This table lists minimum direct gap and electron affinity for 7 films with (010) faces. All values were calculated with HSE06+D3(BJ) in VASP. Before these calculations, all structures had been relaxed with PBE.

| crystal | crystal structure | film | minimum direct gap (eV) | electron affinity (eV) |
|---|---|---|---|---|
| LaBO3(010) | P2_1/m | 10.3 Å | 5.51 | 2.00 |
| Zn2CdSe2S(010) | Cm | 8.1 Å | 2.79 | 3.66 |
| Mg3ZnO4(010) | C2/m | 7.6 Å | 2.74 | 2.91 |
| Sb4Te3S3(010) | C2/m | 8.2 Å | 2.03 | 3.72 |
| GaIn2AsP2(010) | Imm2 | 8.3 Å | 1.67 | 3.76 |
| Bi3SbTe5Se(010) | Cm | 8.6 Å | 1.59 | 4.01 |
| Ga3SbAs2(010) | Imm2 | 6.3 Å | 1.37 | 4.33 |

The minimum direct gap ranges from 1.37 eV for Ga3SbAs2(010) to 5.51 eV for LaBO3(010). Where the minimum direct gap is larger, the electron affinity is usually smaller. Zn2CdSe2S(010) and Mg3ZnO4(010) are one exception to this. The minimum direct gap of Zn2CdSe2S(010) is larger (2.79 eV against 2.74 eV). Its electron affinity is larger (3.66 eV against 2.91 eV). The mean minimum direct gap is 1.66 eV for the 3 crystals that contain antimony. For the remaining crystals it is 3.18 eV.